# Distance to the site's neighbours and change in volume per atom for a set of zinc-doped crystals

For this exercise we took 8 zinc-doped crystals and calculated their distance to the site's neighbours and change in volume per atom with MACE-MPA-0, using MACE. The results are in the table.

\begin{tabular}{lrrrr}
\hline
crystal & crystal structure & defect & mean distance to neighbours (Å) & change in volume (\%) \\
\hline
GaAlN2 & R3m & Zn-doped, cell of 28 atoms & 2.025 & -0.1 \\
GaIn5N6 & P3m1 & Zn-doped, cell of 36 atoms & 2.088 & -1.1 \\
AlIn2AsN2 & Pm & Zn-doped, cell of 24 atoms & 2.236 & 1.2 \\
LaNiSi & I4\_1md & Zn-doped, −1.5\% biaxial strain in the (001) plane, cell of 30 atoms & 2.479 & 0.8 \\
CdCuAgSiSe4 & I-4 & Zn-doped, cell of 32 atoms & 2.577 & -1.4 \\
Ga4CdBi4S & Cm & Zn-doped, cell of 30 atoms & 2.733 & -0.2 \\
Al2CoRu & R-3m & Zn-doped, cell of 32 atoms & 2.749 & 1.2 \\
GaAg3 & Cu3Au type & Zn-doped, cell of 32 atoms & 2.903 & -0.4 \\
\hline
\end{tabular}

Of all the crystals, Zn-doped GaAg3 had the largest distance to the site's neighbours (2.903 Å), while Zn-doped GaAlN2 had the smallest (2.025 Å). In this set of crystals, the distance to the site's neighbours told us little about the change in volume per atom. We saw no clear pattern between them.